This page collects the volume per atom and effective hole mass of 7 crystals that contain aluminium, as calculated with r2SCAN in VASP.

```
crystal	volume per atom (Å³)	hole mass (mₑ)
AlIn2As3 (Pm)	26.441	0.1
Al5GaAs6 (P3m1)	22.855	0.2
AlGa5As6 (C222)	22.770	0.1
AlCuSe2 (I-42d)	21.603	0.5
Al2TeC (I-42d)	18.644	0.4
La2ScAl3O9 (Cmmm)	10.368	0.9
ScAlN2 (C2/m)	9.984	0.4
```

AlIn2As3 has the largest volume per atom in the table, at 26.441 Å³, while ScAlN2 has the smallest volume per atom, at 9.984 Å³. A larger volume per atom tends to go with a smaller effective hole mass, although not in every case.

Comparing AlCuSe2 and ScAlN2 shows an exception. The volume per atom is larger for AlCuSe2 (21.603 Å³) than for ScAlN2 (9.984 Å³). The effective hole mass, however, is larger for AlCuSe2 (0.5 mₑ) than for ScAlN2 (0.4 mₑ). Averaged over the 3 entries that contain arsenic, the volume per atom comes to 24.022 Å³, against 15.150 Å³ for the remaining crystals.